Computed net spin moment per atom and density of states near the Fermi level for films with (001) faces

Using PBEsol in VASP 6.6.1, we calculated the net spin moment per atom and density of states near the Fermi level of 12 films with (001) faces, and the results are listed below.

| crystal | crystal structure | film | net moment per atom (μB) | DOS within 0.2 eV of the Fermi level (states/eV per atom) |
|---|---|---|---|---|
| SmS(001) | rock salt | 5.7 Å | 2.976 | 4.3 |
| Ni(001) | fcc | 5.2 Å | 0.697 | 1.6 |
| Fe(001) | bcc | 11.2 Å | 2.384 | 1.3 |
| CoPt(001) | Pmma | 9.1 Å | 1.203 | 1.3 |
| Co(001) | fcc | 19.1 Å | 1.631 | 1.1 |
| MnSi(001) | P2_13 | 4.5 Å | 1.066 | 0.6 |
| RbFeS2(001) | C2/c | 7.2 Å | 0.583 | 0.6 |
| MnS2(001) | Fd-3m | 4.7 Å | 0.568 | 0.5 |
| MnCu2Sn(001) | Cmcm | 8.6 Å | 0.934 | 0.5 |
| GdB12(001) | Fm-3m | 7.5 Å | 0.529 | 0.4 |
| MoO2(001) | P4_2/mnm | 4.7 Å | 0.000 | 0.3 |
| MgNiO2(001) | – | 8 Å, Ni at the surface | 0.427 | 0.3 |

- In most cases, the crystals with a larger net spin moment per atom also show a higher density of states near the Fermi level.
- Counterexample: Co(001), net spin moment per atom 1.631 μB, density of states near the Fermi level 1.1 states/eV per atom, against Ni(001), net spin moment per atom 0.697 μB, density of states near the Fermi level 1.6 states/eV per atom. The net spin moment per atom is larger for Co(001), the density of states near the Fermi level lower.
- Of the crystals listed, 3 contain sulfur. Their mean density of states near the Fermi level is 1.8 states/eV per atom, while the others have a mean of 0.8 states/eV per atom.